For 11 crystals of three elements, the formation energy, minimum direct gap and volume per atom were calculated with r2SCAN using GPAW. The results are given below.

\begin{tabular}{lrrr}
\hline
crystal & formation energy (eV/atom) & minimum direct gap (eV) & volume per atom (Å³) \\
\hline
AlBiO3 (R-3c) & -2.2028 & 3.085 & 10.8 \\
MgZn3O4 (Pm) & -1.9267 & 1.635 & 11.8 \\
ScAuC (P6\_3mc) & 0.0229 & 0.543 & 15.3 \\
ZrSO (half-Heusler) & -2.0848 & 1.938 & 15.9 \\
CuBiO2 (Pma2) & -0.7166 & 1.200 & 16.7 \\
LuVS4 (I4\_1/amd) & -1.3926 & 0.909 & 23.1 \\
ZnGa2Se4 (I-4) & -0.7764 & 2.045 & 24.1 \\
LiInSe2 (P-4m2) & -1.0417 & 1.692 & 26.2 \\
Tl3AsS3 (R3m) & -0.4061 & 1.365 & 27.5 \\
K2SnCl6 (P4/mnc) & -1.7241 & 3.244 & 27.7 \\
CsGeCl3 (R3m) & -1.5389 & 2.196 & 31.6 \\
\hline
\end{tabular}

K2SnCl6 shows the largest minimum direct gap, 3.244 eV, while ScAuC shows the smallest minimum direct gap, 0.543 eV. In most cases, a higher formation energy goes with a smaller minimum direct gap. The tendency does not hold for ZnGa2Se4 and MgZn3O4. Although ZnGa2Se4 has the higher formation energy, -0.7764 eV/atom compared with -1.9267 eV/atom, its minimum direct gap of 2.045 eV is larger than the 1.635 eV of MgZn3O4. Tl3AsS3 and LuVS4 form a further exception: Tl3AsS3 has the higher formation energy (-0.4061 eV/atom against -1.3926 eV/atom), yet its minimum direct gap is larger than that of LuVS4 (1.365 eV against 0.909 eV).